# Formation energy, Young's modulus and volume per atom calculated for crystals of four elements

Using UPET, we computed the formation energy, Young's modulus and volume per atom of 13 crystals of four elements at the PET-MAD-S 1.6 level. The results are listed in the table. The mean atomic mass is determined by the composition and is therefore not an outcome of the calculations.

```
crystal      structure  formation energy (eV/atom)  Young's modulus (GPa)  mean atomic mass (u)  volume per atom (Å³)
GaIn3Sb3P         Amm2                       −0.25                  60.91                 101.3                 30.96
GeSnSeS         P4/mmm                       −0.26                  73.98                  75.6                 23.71
In3TlAs3P         Amm2                       −0.26                  63.74                 100.6                 28.27
Al2GaSb2N           Cm                       −0.28                  94.23                  63.5                 21.10
Zn3Hg3Te5Se       P31m                       −0.39                  43.00                 126.2                 30.86
Al4Sb2AsP           Pm                       −0.43                  87.85                  57.2                 25.34
Ta6AlSiB4         C2/m                       −0.55                 302.75                  98.7                 13.76
AlGaAg2Se4         I-4                       −0.64                  48.23                  78.5                 24.73
ScAl2In3N6        C2/m                       −0.71                 322.51                  44.0                 10.90
MgCd4Te3Se2      I-4m2                       −0.78                  37.17                 101.5                 31.96
RbPb2PBr2        P-6m2                       −0.97                  37.13                 115.1                 32.33
Mg2GaAgSe4      Pmn2_1                       −1.00                  47.02                  67.8                 25.67
ScCuSeS           Pmm2                       −1.26                  36.15                  54.9                 22.42
```

A higher Young's modulus is, for most of the crystals, accompanied by a smaller volume per atom. This trend is not without exceptions. GaIn3Sb3P has a higher Young's modulus than ScCuSeS (60.91 GPa against 36.15 GPa), yet its volume per atom is larger (30.96 Å³ against 22.42 Å³). The highest Young's modulus in the table belongs to ScAl2In3N6 (322.51 GPa) and the lowest Young's modulus to ScCuSeS (36.15 GPa). Separating the 5 crystals that contain aluminium from the rest gives mean values of the Young's modulus of 171.11 GPa and 49.89 GPa, respectively. These results do not indicate whether each crystal can be prepared, and some of the structures exist only on paper.